Crystals of space group P-3m1: effective hole mass, maximum zone-centre phonon frequency without LO shift and elastic constant C33

The table lists effective hole mass, maximum zone-centre phonon frequency without LO shift and elastic constant C33 for 12 crystals of space group P-3m1, all computed with PBEsol in VASP.

```
crystal    hole mass (mₑ)  max. phonon at Γ, no LO shift (cm⁻¹)  C33 (GPa)
GaAg2BiO4           1.628                                625.86        345
LiSbTe2             0.271                                251.85         50
SrMg2Bi2            0.092                                226.35         61
SrAg2Se2            0.163                                167.00         86
LiIrS2              0.723                                351.68         89
CsAu3O2             0.468                                534.58         12
Sr3SeO2             0.583                                383.43        123
KTlI2               1.099                                114.45         23
SrAl2C2             0.449                                557.96        256
Na2PdC2             0.740                               1845.15        378
Li2CuI3             0.886                                316.70         51
Si2Ge               0.178                                488.48        179
```

Where the maximum zone-centre phonon frequency without LO shift is higher, the elastic constant C33 is mostly higher as well. CsAu3O2 breaks the pattern relative to SrAg2Se2, with a higher maximum zone-centre phonon frequency without LO shift (534.58 cm⁻¹ vs 167.00 cm⁻¹) but a lower elastic constant C33 (12 GPa vs 86 GPa). At 378 GPa, the elastic constant C33 of Na2PdC2 is the highest here. The elastic constant C33 of CsAu3O2, 12 GPa, is the lowest.